## Films with (100) faces: minimum direct gap, surface energy and ionisation energy

We consider 10 films with (100) faces. Their minimum direct gap, surface energy and ionisation energy were calculated with GPAW 26.7.0 at the PBE level and are listed below.

\begin{tabular}{lrrrrr}
\hline
crystal & crystal structure & film & minimum direct gap (eV) & surface energy (J/m²) & ionisation energy (eV) \\
\hline
ZrTiO4(100) & Pmn2\_1 & 7.9 Å & 3.79 & 0.417 & 7.333 \\
Al2GaAs2P(100) & I-4m2 & 8.0 Å & 1.64 & 0.742 & 5.186 \\
KMgSb(100) & P4/nmm & 9.7 Å & 0.98 & 0.411 & 3.550 \\
BaSrF4(100) & Pmn2\_1 & 4.0 Å & 6.40 & 0.296 & 7.813 \\
Li3AgBrCl3(100) & I4mm & 5.2 Å & 3.55 & 0.101 & 6.349 \\
InCuSe2(100) & Pmn2\_1 & 4.1 Å & 0.51 & 0.217 & 4.925 \\
BaSrZrHfO6(100) & I-4 & 11.7 Å & 3.70 & 1.095 & 5.745 \\
HfTiO4(100) & I-4m2 & 7.8 Å & 3.28 & 0.641 & 6.852 \\
Al4N3F3(100) & C2 & 16.4 Å & 1.67 & 1.691 & 4.735 \\
Zn4CdSe4S(100) & Imm2 & 6.1 Å & 1.84 & 0.351 & 5.761 \\
\hline
\end{tabular}

On the whole, the crystals with the larger minimum direct gap are also those with the higher ionisation energy. An exception is BaSrZrHfO6(100). Its minimum direct gap of 3.70 eV exceeds the 3.28 eV of HfTiO4(100), but its ionisation energy, 5.745 eV, is lower than that of HfTiO4(100), 6.852 eV. The minimum direct gap is largest for BaSrF4(100), at 6.40 eV, and smallest for InCuSe2(100), at 0.51 eV.